**Crystals that contain cobalt and their calculated bulk modulus, shear modulus and density**

The table lists the bulk modulus, shear modulus and density of 13 crystals that contain cobalt, calculated with HSE06 in the unnamed code.

```
crystal             bulk modulus (GPa)  shear modulus (GPa)  density (g/cm³)
TiCo2Si2 (I4/mmm)               205.39                109.4            5.961
ZnCo2Si (P4/mmm)                209.50                103.6            8.153
Zn2CdCo6Si3 (Cmmm)              189.07                101.1            8.301
Nb3V3CoRh (R3)                  225.98                100.6            8.469
HfV3Co4 (Im-3m)                 159.08                 99.3            8.762
MnCoRhGe (F-43m)                161.10                 76.6            9.148
Ti3Co4Pt (R-3m)                 222.92                 81.0            9.566
LiCoIrSi (F-43m)                223.26                135.9           10.852
Hf3VCo4 (Im-3m)                 138.16                 89.3           11.026
CoIr2Sn3 (Cmmm)                 167.10                 86.6           11.879
Co3Pt (Cu3Au type)              107.14                 84.2           12.132
Ti2Co3PtIr2 (C2/m)              268.61                168.6           13.688
Ti2Co3Ir3 (R-3m)                280.54                164.1           13.773
```

The table shows a tendency for bulk modulus and shear modulus to increase together: where the bulk modulus is higher, the shear modulus is mostly higher. The tendency does not hold for Ti3Co4Pt and HfV3Co4. Although Ti3Co4Pt has a higher bulk modulus (222.92 GPa, against 159.08 GPa for HfV3Co4), its shear modulus of 81.0 GPa is lower than the 99.3 GPa of HfV3Co4. Of all entries, the shear modulus is highest for Ti2Co3PtIr2, at 168.6 GPa, and lowest for MnCoRhGe, at 76.6 GPa.